**Longitudinal speed of sound, Young's modulus, Poisson's ratio and Debye temperature calculated for crystals of two elements**

The table lists the longitudinal speed of sound, Young's modulus, Poisson's ratio and Debye temperature of 13 crystals of two elements, calculated with PET-OMAD-S in UPET 0.3.1.

| crystal | longitudinal speed of sound (km/s) | Young's modulus (GPa) | Poisson's ratio | elastic Debye temperature (K) |
|---|---|---|---|---|
| AgI (zinc blende) | 2.582 | 13 | 0.4304 | 94 |
| Ga2Au (antifluorite) | 3.172 | 34 | 0.4336 | 138 |
| Au3Pt (Cu3Au type) | 3.355 | 79 | 0.4295 | 157 |
| Li2Cd5 (P4/mbm) | 2.935 | 33 | 0.3727 | 164 |
| TaNb (P2_1/m) | 3.850 | 66 | 0.4321 | 173 |
| YZn (R-3m) | 3.631 | 40 | 0.3665 | 194 |
| Zn5Ga3 (R-3m) | 3.681 | 52 | 0.3781 | 219 |
| LiBr (rock salt) | 3.894 | 47 | 0.2367 | 279 |
| Ir2P (antifluorite) | 5.027 | 246 | 0.3585 | 327 |
| HfN (wurtzite) | 5.105 | 190 | 0.3379 | 347 |
| Li2Se (antifluorite) | 4.730 | 58 | 0.2141 | 362 |
| TiMo4 (Fmmm) | 5.806 | 196 | 0.3507 | 375 |
| W6C5 (C2/m) | 6.155 | 482 | 0.2818 | 510 |

As a tendency, the longitudinal speed of sound is higher for the crystals with a higher Debye temperature. Li2Cd5 and Ga2Au run against this tendency. The Debye temperature is 164 K for Li2Cd5 and 138 K for Ga2Au, but the longitudinal speed of sound of Li2Cd5, 2.935 km/s, is lower than that of Ga2Au, 3.172 km/s. W6C5 shows the highest Debye temperature in the table, 510 K, while AgI shows the lowest, 94 K.